Calculated Fermi velocity and maximum atomic spin moment for crystals that contain cobalt

Here are 12 crystals that contain cobalt. The columns show Fermi velocity and maximum atomic spin moment. These are calculated values. The method is LDA, and the program is VASP. A separate method was used for the structures. They were relaxed with PBEsol first.

```
crystal            mean Fermi velocity (×10⁵ m/s)  max. spin moment of an atom (μB)
MnAlCo2 (Heusler)                           1.460                             2.501
AlCoCuIr (I-4m2)                            2.227                             1.093
Mn2CoNi (P4/mmm)                            2.360                             3.002
CoSi (CsCl type)                            2.554                             0.289
MnFe2Co (C2/m)                              2.746                             0.000
FeCo (CsCl type)                            2.874                             2.594
Co3Pd (P-6m2)                               2.961                             1.661
CoNiPt2 (Pmmm)                              2.976                             1.778
Co3Ru (P-6m2)                               3.256                             1.528
CoRh (R-3m)                                 3.363                             1.555
MnCdCoSi (P4mm)                             4.035                             2.283
Al2Co (CdI2 type)                           4.131                             0.282
```

In this set, the Fermi velocity does not follow the maximum atomic spin moment in any clear way. Al2Co has the highest Fermi velocity in the table, at 4.131 ×10⁵ m/s. MnAlCo2 has the lowest, at 1.460 ×10⁵ m/s.